Here we gather the calculated electron affinity and band gap of 6 films that contain oxygen. Every value was obtained with rVV10 using VASP. Before these calculations, the crystal structures had been relaxed with a different method, namely r2SCAN.

```
crystal         crystal structure    film  electron affinity (eV)  band gap (eV)
SrSO3(010)                 P2_1/m  10.5 Å                     1.9           4.00
ThGeO4(110)              I4_1/amd  12.8 Å                     3.8           3.37
HfTiO4(010)              P2_12_12  10.1 Å                     4.1           2.78
LiInO2(110)              I4_1/amd   7.7 Å                     4.1           1.27
In2O3(0001)                  R-3c  12.1 Å                     5.1           1.19
Ba2SnPbO6(100)               I4/m   8.9 Å                     5.6           0.46
```

As a tendency, the crystals whose band gap is larger show a smaller electron affinity, even if a few do not fit.